Computed values of density and volume per atom for crystals that contain niobium

I used the unnamed code with r2SCAN to calculate the density and volume per atom of 15 crystals that contain niobium. The table collects the results. The column with the mean atomic mass is taken from the formula, not from the calculations.

```
crystal         structure  mean atomic mass (u)  density (g/cm³)  volume per atom (Å³)
KNbO3                P4mm                  36.0             4.60                  13.0
Nb3Au2H             I-4m2                 112.3            12.05                  15.5
LiNbO3                R3c                  29.6             4.64                  10.6
KNbO3    cubic perovskite                  36.0             4.68                  12.8
NbSi2              P6_222                  49.7             5.67                  14.6
Nb3Sn               Pm-3n                  99.4             8.84                  18.7
NbH2             fluorite                  31.6             6.71                   7.8
NaNbO3   cubic perovskite                  32.8             4.42                  12.3
NbSb          zinc blende                 107.3             5.79                  30.8
Nb2O5                C2/m                  38.0             4.50                  14.0
LiNbSe2          P6_3/mmc                  64.4             5.87                  18.2
NbN             rock salt                  53.5             8.27                  10.7
NbAg3              I4/mmm                 104.1             9.84                  17.6
Nb2H3               P-3m1                  37.8             7.17                   8.8
LiNbO3               R-3c                  29.6             4.62                  10.6
```

I find that a higher mean atomic mass usually goes with a higher density here. One deviation concerns Nb2O5 and NbH2: with 38.0 u against 31.6 u, Nb2O5 has the higher mean atomic mass, yet its density, 4.50 g/cm³, is lower than the 6.71 g/cm³ of NbH2.

The lower density of Nb2O5 comes from the larger volume per atom: 14.0 Å³ for Nb2O5 against 7.8 Å³ for NbH2. This more than makes up for the heavier atoms of Nb2O5. No crystal here has a density above that of Nb3Au2H (12.05 g/cm³) or below that of NaNbO3 (4.42 g/cm³).